## Calculated density of states near the Fermi level and Fermi velocity of crystals that contain copper

Calculations with TPSS in VASP gave the density of states near the Fermi level and Fermi velocity of 14 crystals that contain copper, which are listed here. The calculations used structures previously relaxed with r2SCAN. Unlike the other columns, the mean atomic mass follows directly from the formula.

```
crystal   structure  DOS within 0.2 eV of the Fermi level (states/eV per atom)  mean Fermi velocity (×10⁵ m/s)  mean atomic mass (u)
Cu2AgSn     Heusler                                                        0.2                           12.32                 88.42
AlCuPd2     Heusler                                                        0.4                            7.27                 75.84
CoCu2Sn     Heusler                                                        0.7                            3.95                 76.18
CuPd2Ge     Heusler                                                        0.5                            7.32                 87.25
ZrCu      CsCl type                                                        1.4                            3.00                 77.39
NiCuRu         Imm2                                                        1.5                            2.06                 74.44
CuBiTe2        R-3m                                                        0.3                            5.96                131.93
AlCuAgPt       Pmmm                                                        0.4                            7.28                 98.37
Cu2SbBr        R-3m                                                        0.3                            7.04                 82.19
CuPd2Sn     Heusler                                                        0.4                            9.04                 98.77
InCuPd2     Heusler                                                        0.4                            8.04                 97.80
Cu2AuSn     Heusler                                                        0.3                           11.05                110.69
Cu2PdSn     Heusler                                                        0.3                            9.76                 88.06
CuSbS2          R3m                                                        0.6                            4.60                 62.36
```

In most cases, a higher Fermi velocity goes with a lower density of states near the Fermi level. The tendency does not hold for CuPd2Ge and CuBiTe2. The Fermi velocity of CuPd2Ge is higher, 7.32 ×10⁵ m/s against 5.96 ×10⁵ m/s, but its density of states near the Fermi level, 0.5 states/eV per atom, is higher than that of CuBiTe2, 0.3 states/eV per atom. Averaged over the 5 crystals that contain tin, the Fermi velocity is 9.22 ×10⁵ m/s, against 5.84 ×10⁵ m/s for the rest.